Point defects in crystals that contain silicon: calculated change in volume per atom, substitution energy and distance to the site's neighbours

The table lists the change in volume per atom, substitution energy and distance to the site's neighbours of 11 point defects in crystals that contain silicon, which we calculate with PET-OMat-S in UPET 0.3.1.

| crystal | crystal structure | defect | change in volume (%) | substitution energy (eV) | mean distance to neighbours (Å) |
|---|---|---|---|---|---|
| ZrSiS | P4/nmm | Zn-doped, cell of 24 atoms | 0.24 | 0.931 | 2.69 |
| LaCu2Si2 | I4/mmm | Ga-doped, cell of 25 atoms | 0.83 | 0.351 | 2.50 |
| Ti3IrSi4 | Pm | Zn-doped, cell of 32 atoms | 0.44 | 0.692 | 2.61 |
| Zr5Si3 | P6_3/mcm | Ta-doped, cell of 32 atoms | -0.94 | 0.245 | 2.78 |
| Th2SiGeO8 | I-4m2 | Al-doped, cell of 48 atoms | -0.04 | -2.183 | 1.79 |
| Si11Ge | P3m1 | B-doped, cell of 48 atoms | -1.64 | 0.668 | 2.11 |
| TiSiC2 | P3m1 | Ga-doped, cell of 36 atoms | 0.91 | 1.597 | 2.08 |
| Si5Sn | P3m1 | As-doped, cell of 24 atoms | -2.03 | -0.276 | 2.45 |
| Mg2SiGeN4 | P2_1 | Ga-doped, cell of 32 atoms | 2.34 | 3.412 | 1.94 |
| Si14GeSn | P-42m | Ga-doped, cell of 32 atoms | 0.71 | 0.317 | 2.42 |
| Si8Ge3Sn | P3m1 | P-doped, cell of 36 atoms | -0.27 | 0.298 | 2.39 |

As-doped Si5Sn gives the smallest change in volume per atom we find in this table, -2.03 %, while Ga-doped Mg2SiGeN4 gives the largest change in volume per atom, 2.34 %. The change in volume per atom tends to rise with the substitution energy: where the substitution energy is higher, the change in volume per atom is mostly larger too.

Zn-doped ZrSiS and Ga-doped LaCu2Si2 go against this tendency: Zn-doped ZrSiS has the higher substitution energy (0.931 eV against 0.351 eV), yet its change in volume per atom is smaller, 0.24 % against 0.83 %. Likewise, B-doped Si11Ge shows the higher substitution energy (0.668 eV, compared with -2.183 eV for Al-doped Th2SiGeO8), while its change in volume per atom is smaller: -1.64 % against -0.04 % for Al-doped Th2SiGeO8. Defect energies refer to neutral defects, with atoms exchanged with the pure elements.